Density of states near the Fermi level, shear modulus and elastic constant C44 for a set of crystals of space group I4/mmm

The table below lists the density of states near the Fermi level, shear modulus and elastic constant C44 of 15 crystals of space group I4/mmm, all calculated with PBEsol in the unnamed code.

```
crystal,DOS within 0.2 eV of the Fermi level (states/eV per atom),shear modulus (GPa),C44 (GPa)
Nb7V,1.540,30,18.81
ZrAu2,0.541,36,68.69
V8Cr,1.580,37,16.77
TaV6,1.625,37,25.36
ThPd2Ge2,0.458,51,63.68
Sc2Ga2As3N,0.190,54,37.30
YPd2Si2,0.498,59,72.28
HfTaGe,0.454,69,80.16
NbPt8,0.867,99,125.39
MnCo5Ni2,1.230,113,169.20
Al3Ru4Mo,0.408,119,110.57
VSi2,0.397,137,210.53
ZrNb2CN2,0.412,163,116.48
MoSi2,0.086,191,206.27
Hf3C2N,0.199,203,185.94
```

The density of states near the Fermi level is highest for TaV6, at 1.625 states/eV per atom, and lowest for MoSi2, at 0.086 states/eV per atom. There is a general tendency in the table for the shear modulus to decrease as the density of states near the Fermi level increases. Contrary to this tendency, MnCo5Ni2 has a higher density of states near the Fermi level than ThPd2Ge2 (1.230 states/eV per atom against 0.458 states/eV per atom), while its shear modulus is higher (113 GPa against 51 GPa). A mean density of states near the Fermi level of 1.286 states/eV per atom is found for the 4 crystals that contain vanadium, against 0.486 states/eV per atom for all the others.